### Results: surface energy, mean nearest-neighbour distance, minimum direct gap and electron affinity of films that contain oxygen

This page collects the surface energy, mean nearest-neighbour distance, minimum direct gap and electron affinity of 8 films that contain oxygen, as calculated with r2SCAN in the unnamed code.

| crystal | crystal structure | film | surface energy (J/m²) | mean nearest-neighbour distance (Å) | minimum direct gap (eV) | electron affinity (eV) |
|---|---|---|---|---|---|---|
| LaYO3(10-10) | R32 | 6.9 Å | 0.983 | 2.2008 | 3.2 | 1.3 |
| LaZnPO(101) | P4/nmm | 7.3 Å | 0.872 | 2.3303 | 1.4 | 1.6 |
| HfO2(100) | P4_2/nmc | 3.6 Å | 1.094 | 1.9823 | 4.5 | 2.0 |
| Na3VO4(100) | I-42m | 12.5 Å | 0.852 | 1.9059 | 3.0 | 2.7 |
| HfSiO4(110) | I4_1/amd | 9.4 Å | 1.507 | 1.7111 | 5.1 | 3.1 |
| GeO2(101) | P4_12_12 | 4.1 Å | 0.422 | 1.7603 | 4.4 | 4.4 |
| GaCuO2(100) | Pna2_1 | 13.3 Å | 0.924 | 1.8531 | 0.4 | 4.6 |
| TiWO5(100) | Pmn2_1 | 9.5 Å | 0.848 | 1.7772 | 1.9 | 5.3 |

The electron affinity is largest for TiWO5(100) and smallest for LaYO3(10-10), at 5.3 eV and 1.3 eV respectively. A larger mean nearest-neighbour distance tends to go with a smaller electron affinity, although not in every case. Comparing GaCuO2(100) and HfSiO4(110) shows an exception. The mean nearest-neighbour distance is larger for GaCuO2(100) (1.8531 Å) than for HfSiO4(110) (1.7111 Å). The electron affinity, however, is larger for GaCuO2(100) (4.6 eV) than for HfSiO4(110) (3.1 eV).